In the following table, 10 crystals that contain lead are compared by their effective electron mass, effective hole mass and longitudinal speed of sound, as calculated with LDA in GPAW. As a quantity determined by the formula, the mean atomic mass is not among the calculated results.

| crystal | electron mass (mₑ) | mean atomic mass (u) | hole mass (mₑ) | longitudinal speed of sound (km/s) |
|---|---|---|---|---|
| Sr2ZrPbO6 (P4/mmm) | 0.323 | 57 | 0.811 | 6.30 |
| HfPdPb (half-Heusler) | 0.484 | 164 | 0.429 | 4.04 |
| Hg3PbF8 (Pm-3m) | 6.693 | 80 | 2.337 | 3.90 |
| WMoPb2O8 (I-4) | 0.993 | 69 | 1.271 | 3.87 |
| BaW2PbO8 (I-4) | 1.050 | 70 | 2.189 | 3.79 |
| PbTe (rock salt) | 0.118 | 167 | 0.081 | 3.21 |
| CsPbCl3 (cubic perovskite) | 0.218 | 89 | 0.138 | 3.16 |
| CsPbBr3 (cubic perovskite) | 0.162 | 116 | 0.101 | 2.75 |
| RbPbI3 (cubic perovskite) | 0.125 | 135 | 0.082 | 2.49 |
| CsPbI3 (cubic perovskite) | 0.126 | 144 | 0.084 | 2.47 |

Among these crystals, Sr2ZrPbO6 shows the highest longitudinal speed of sound (6.30 km/s), while CsPbI3 shows the lowest (2.47 km/s). In most cases, a crystal with a higher longitudinal speed of sound than another also has the larger effective hole mass of the two. The tendency does not hold for HfPdPb and BaW2PbO8: HfPdPb has the higher longitudinal speed of sound of the two, 4.04 km/s against 3.79 km/s, but its effective hole mass, 0.429 mₑ, is smaller than that of BaW2PbO8, 2.189 mₑ. The 3 crystals that contain oxygen have a mean longitudinal speed of sound of 4.65 km/s, compared with 3.15 km/s for the rest.